# Computed values of mean nearest-neighbour distance and band gap for crystals that contain tin

The 7 crystals that contain tin in the table below are compared by their mean nearest-neighbour distance and band gap, which were computed with Quantum ESPRESSO 7.5 at the LDA level.

| crystal | mean nearest-neighbour distance (Å) | band gap (eV) |
|---|---|---|
| NiCu3Ag2Sn2 (Pm) | 2.616 | 0.00 |
| Hf2GeSnC2 (P3m1) | 2.184 | 0.00 |
| ZnSnSe2 (P-4m2) | 2.540 | 0.00 |
| SnSO (P2_13) | 2.280 | 0.25 |
| Ba4SrSn5O15 (P4/mmm) | 2.201 | 1.09 |
| SnO2 (P4_2/nmc) | 2.022 | 1.10 |
| SnO2 (rutile) | 2.046 | 1.15 |

Although the mean nearest-neighbour distance of Hf2GeSnC2 (2.184 Å) is almost equal to that of Ba4SrSn5O15 (2.201 Å), the two crystals differ clearly in band gap, with 0.00 eV and 1.09 eV. Crystals with a larger mean nearest-neighbour distance tend to have a smaller band gap, although this is a general tendency and not a strict rule. An example that breaks the trend is SnSO, whose mean nearest-neighbour distance of 2.280 Å is larger than the 2.184 Å of Hf2GeSnC2, but whose band gap of 0.25 eV is larger than the 0.00 eV of Hf2GeSnC2. If the table is split into the 4 crystals that contain oxygen and the others, the mean band gap is 0.90 eV for the first group and 0.00 eV for the second.

In general, LDA underestimates band gaps relative to measured values.